For 19 crystals of space group Fm-3m, the elastic constant C11 and elastic constant C12 were calculated with MACE-MPA-0, using MACE, and the results are collected in the table. No calculation enters the mean atomic mass, which follows from the composition given by each formula.

| crystal | C11 (GPa) | mean atomic mass (u) | C12 (GPa) |
|---|---|---|---|
| TaNbCo6 | 341 | 78.43 | 186.8 |
| BaSrPb2O6 | 204 | 73.53 | 53.7 |
| SrCaSn2O6 | 283 | 46.11 | 77.2 |
| FeCu7 | 159 | 62.58 | 119.5 |
| NaGa3 | 35 | 58.04 | 37.9 |
| TaCo6W | 366 | 89.80 | 172.5 |
| Ti3Ta | 109 | 81.14 | 116.5 |
| BaSr3 | 12 | 100.05 | 10.6 |
| Ba2HfRuO6 | 290 | 65.02 | 105.0 |
| Ba2AlOsO6 | 220 | 58.79 | 122.3 |
| Sr2ZrSnO6 | 292 | 48.12 | 76.0 |
| NaLi3 | 12 | 10.95 | 9.6 |
| Li3Pb | 28 | 57.00 | 19.2 |
| Ni7Au | 257 | 75.98 | 158.2 |
| AlFe6SnC2 | 374 | 50.48 | 114.8 |
| Mg7V | 52 | 27.63 | 35.6 |
| Ca2TiSnO6 | 310 | 34.27 | 93.4 |
| Mg6MnO8 | 231 | 21.92 | 86.5 |
| Mg2Sc6O | 86 | 37.15 | 63.2 |

With an elastic constant C12 of 116.5 GPa for Ti3Ta and 114.8 GPa for AlFe6SnC2, the two crystals are almost alike in this respect, yet their elastic constant C11 differs markedly, 109 GPa compared with 374 GPa. Crystals with a higher elastic constant C12 tend to have a higher elastic constant C11 as well. The elastic constant C12 of FeCu7 is higher than that of Sr2ZrSnO6, 119.5 GPa compared with 76.0 GPa, and still its elastic constant C11 is lower: 159 GPa for FeCu7, 292 GPa for Sr2ZrSnO6. For the 4 crystals that contain tin, the elastic constant C11 averages 315 GPa. The others average 160 GPa.